Below you will find 11 crystals of space group R3m, each with its Young's modulus, longitudinal speed of sound and elastic constant C11. These numbers were calculated, not measured: the method is PET-MAD-S 1.6, and the program is UPET 0.3.1.

| crystal | Young's modulus (GPa) | longitudinal speed of sound (km/s) | C11 (GPa) |
|---|---|---|---|
| NaAsTeSe | 36.05 | 3.35 | 61.8 |
| GeSn6Pb9 | 37.59 | 2.76 | 58.9 |
| Mg4CdSe2S3 | 49.68 | 5.01 | 80.4 |
| ZnHgTeS | 51.24 | 3.42 | 81.9 |
| AlCuSeS | 74.55 | 4.86 | 131.9 |
| Ga3In2SbAs4 | 76.71 | 4.19 | 96.1 |
| Al2GaIn2As5 | 83.66 | 4.68 | 109.9 |
| Al5In2As5P2 | 92.77 | 5.37 | 121.0 |
| HfWMoC2 | 335.23 | 5.72 | 405.8 |
| ZrHf2Ti2N5 | 348.77 | 6.69 | 401.2 |
| Si4GeC5 | 398.86 | 10.63 | 464.1 |

Crystals with a higher Young's modulus mostly have a higher elastic constant C11 as well. The trend is not followed by Al2GaIn2As5 and AlCuSeS. The Young's modulus of Al2GaIn2As5 is higher (83.66 GPa, against 74.55 GPa for AlCuSeS), while the elastic constant C11 of Al2GaIn2As5, at 109.9 GPa, is lower than the 131.9 GPa of AlCuSeS. The 3 crystals that contain selenium have a mean Young's modulus of 53.43 GPa. For the others, the mean is 178.10 GPa. The Young's modulus runs from 36.05 GPa for NaAsTeSe up to 398.86 GPa for Si4GeC5.